Below are the mean nearest-neighbour distance and surface energy for 7 films that contain rhodium. All values are my own calculations, done with r2SCAN in the unnamed plane-wave code.

```json
[
  {"crystal": "VRh8(100)", "crystal structure": "I4/mmm", "film": "8.0 Å", "mean nearest-neighbour distance (Å)": 2.57, "surface energy (J/m²)": 2.629},
  {"crystal": "Al2RhRu(110)", "crystal structure": "P4/mmm", "film": "10.5 Å", "mean nearest-neighbour distance (Å)": 2.55, "surface energy (J/m²)": 2.383},
  {"crystal": "HfRh3(111)", "crystal structure": "Cu3Au type", "film": "11.2 Å", "mean nearest-neighbour distance (Å)": 2.71, "surface energy (J/m²)": 2.320},
  {"crystal": "AlRh(110)", "crystal structure": "CsCl type", "film": "8.5 Å", "mean nearest-neighbour distance (Å)": 2.53, "surface energy (J/m²)": 2.038},
  {"crystal": "LaRhO3(001)", "crystal structure": "Pnma", "film": "10.9 Å", "mean nearest-neighbour distance (Å)": 2.09, "surface energy (J/m²)": 1.536},
  {"crystal": "LaRhSi(001)", "crystal structure": "P2_13", "film": "9.5 Å", "mean nearest-neighbour distance (Å)": 2.50, "surface energy (J/m²)": 1.429},
  {"crystal": "RhGe(001)", "crystal structure": "P2_13", "film": "9.7 Å", "mean nearest-neighbour distance (Å)": 2.47, "surface energy (J/m²)": 1.280}
]
```

HfRh3(111) has the largest mean nearest-neighbour distance in the table, 2.71 Å, and LaRhO3(001) has the smallest mean nearest-neighbour distance, 2.09 Å. Sorting by surface energy roughly sorts by mean nearest-neighbour distance too, since higher surface energies tend to come with larger mean nearest-neighbour distances. VRh8(100) and HfRh3(111) go against this. VRh8(100) has the higher surface energy of the two, 2.629 J/m² compared with 2.320 J/m², but its mean nearest-neighbour distance, 2.57 Å, is smaller than the 2.71 Å of HfRh3(111).